Computed density, Young's modulus and bulk modulus for a set of crystals of space group R3m that contain sulfur

Each of the 15 crystals of space group R3m that contain sulfur in the table has its density, Young's modulus and bulk modulus from a calculation with MACE-MPA-0+D3(BJ), run in MACE 0.3.16.

\begin{tabular}{lrrr}
\hline
crystal & density (g/cm³) & Young's modulus (GPa) & bulk modulus (GPa) \\
\hline
WS2 & 7.8 & 92.2 & 59.7 \\
CdPbSeS & 7.4 & 63.2 & 61.6 \\
ScBiTe2S & 6.5 & 49.2 & 36.2 \\
Mg2Pb3SeS4 & 6.4 & 75.1 & 60.6 \\
ScSb3Te5S & 6.2 & 50.1 & 36.0 \\
CuSiBiS & 6.1 & 56.3 & 64.2 \\
In8Se7S & 5.2 & 38.1 & 30.1 \\
Sn4TeSeS6 & 5.0 & 64.2 & 45.2 \\
ZnBe3Te3S & 4.9 & 85.6 & 64.9 \\
CuSiSbS & 4.8 & 66.3 & 62.9 \\
In8SeS7 & 4.6 & 55.5 & 37.2 \\
VCu3SeS3 & 4.5 & 75.9 & 49.8 \\
CuSiAsS & 4.4 & 84.9 & 85.7 \\
ZnBe3Se3S & 4.2 & 114.4 & 87.8 \\
CuSiPS & 3.7 & 74.2 & 95.1 \\
\hline
\end{tabular}

As a rule, though not without exceptions, a higher Young's modulus goes with a higher bulk modulus in this table. WS2 and CuSiPS go against the tendency. With 92.2 GPa against 74.2 GPa, the Young's modulus of WS2 is higher, while its bulk modulus, 59.7 GPa, is lower than that of CuSiPS, 95.1 GPa.